The table lists the density of states near the Fermi level and density of 10 crystals that contain titanium, calculated at the vdW-DF-C09 level with SIESTA.

| crystal | structure | DOS within 0.2 eV of the Fermi level (states/eV per atom) | density (g/cm³) |
|---|---|---|---|
| ZrHfTiN3 | Imm2 | 0.4 | 9.038 |
| TiRh | CsCl type | 1.4 | 8.577 |
| TiInNi2 | Heusler | 0.9 | 8.386 |
| Ti3Fe3Sn2 | P-6m2 | 1.1 | 7.332 |
| Ti2FeTe3Se | Cm | 1.1 | 6.659 |
| ZrTi3N4 | Pm-3m | 0.4 | 5.961 |
| Ti2Ni | antifluorite | 1.7 | 5.351 |
| Ti2TeSe2S | Cm | 0.3 | 5.229 |
| TiNbO4 | Cmmm | 0.5 | 5.122 |
| Ti2FeSeS3 | Cm | 0.6 | 4.995 |

No consistent trend connects the density with the density of states near the Fermi level in the present data. Of all entries, Ti2Ni shows the highest density of states near the Fermi level, 1.7 states/eV per atom, whereas the density of states near the Fermi level of Ti2TeSe2S, 0.3 states/eV per atom, is the lowest.